# Values of minimum direct gaps for a set of crystals of two elements

For 10 crystals of two elements, we calculated the minimum direct gaps with PW91, using VASP. The results are collected in the following table. The crystal structures were relaxed beforehand, with PBE. Do not count the mean atomic mass among the results. You can work it out from the formula.

<table>
<tr><th>crystal</th><th>minimum direct gap (eV)</th><th>mean atomic mass (u)</th></tr>
<tr><td>Si5Ge3 (P3m1)</td><td>0.289</td><td>45</td></tr>
<tr><td>CdS (zinc blende)</td><td>1.037</td><td>72</td></tr>
<tr><td>Ag2O3 (Fdd2)</td><td>0.597</td><td>53</td></tr>
<tr><td>Cu2O (Pn-3m)</td><td>0.466</td><td>48</td></tr>
<tr><td>SiC2 (P3m1)</td><td>2.854</td><td>17</td></tr>
<tr><td>Ta2O5 (Cmmm)</td><td>2.759</td><td>63</td></tr>
<tr><td>ZrO2 (rutile)</td><td>3.594</td><td>41</td></tr>
<tr><td>SnC (P6_3mc)</td><td>0.675</td><td>65</td></tr>
<tr><td>SnS2 (Fd-3m)</td><td>1.265</td><td>61</td></tr>
<tr><td>HfO2 (I4_1/amd)</td><td>4.600</td><td>70</td></tr>
</table>

For HfO2 the minimum direct gap is 4.600 eV. No crystal in the table goes above that. For Si5Ge3 it is 0.289 eV, and none goes below. Now compare minimum direct gap and mean atomic mass. In this table there is no clear relation between them.